Calculated band gap, Young's modulus, lattice parameter b and transverse speed of sound of crystals of space group Pmma

For each of 6 crystals of space group Pmma the table gives band gap, Young's modulus, lattice parameter b and transverse speed of sound from r2SCAN calculations run in the unnamed code.

```
crystal   band gap (eV)  Young's modulus (GPa)  b (Å)  transverse speed of sound (km/s)
ZnCdSnO4            1.1                 144.33   3.25                             2.839
ZnCdPbO4            0.3                 119.48   3.37                             2.367
VCrB4               0.0                 525.35   3.04                             6.605
IrW                 0.0                 502.32   2.77                             3.074
TaVB4               0.0                 546.52   3.18                             5.046
VWB4                0.0                 475.94   3.13                             4.527
```

Sorting by transverse speed of sound roughly sorts by Young's modulus as well, with higher Young's moduli mostly among crystals of higher transverse speed of sound. An exception: VCrB4 has a higher transverse speed of sound than TaVB4 (6.605 km/s against 5.046 km/s), yet its Young's modulus is lower (525.35 GPa against 546.52 GPa).